# Calculation of effective hole mass, mean nearest-neighbour distance and minimum direct gap for crystals of space group Cm

The table lists the effective hole mass, mean nearest-neighbour distance and minimum direct gap of 12 crystals of space group Cm, as calculated with PBE+D3(BJ) in the unnamed code.

```
crystal       hole mass (mₑ)  mean nearest-neighbour distance (Å)  minimum direct gap (eV)
SiGe5AsP5               0.27                               2.3497                      0.4
Ga3In3Te4Se2            0.30                               2.6295                      0.4
Ga3In3TeSe5             0.14                               2.5397                      0.4
In4TeSeS2               0.19                               2.5962                      0.5
In2TeSe                 0.20                               2.7150                      0.6
Nb2SeS3Br4              1.86                               2.4284                      1.1
Al2GaInTeSe3            0.29                               2.4966                      1.1
NbReSe2S2               0.78                               2.4441                      1.3
WTeS                    1.08                               2.5021                      1.4
WMo3Se3S5               0.78                               2.4320                      1.4
WSeS                    0.75                               2.4471                      1.4
Bi2I5Br                 1.21                               3.0220                      2.2
```

The values show no evident connection between the mean nearest-neighbour distance and the effective hole mass. For Nb2SeS3Br4 and WSeS, the mean nearest-neighbour distances of 2.4284 Å and 2.4471 Å are close, whereas the effective hole masses, 1.86 mₑ and 0.75 mₑ, are not. The largest mean nearest-neighbour distance in the table is found for Bi2I5Br (3.0220 Å), the smallest for SiGe5AsP5 (2.3497 Å).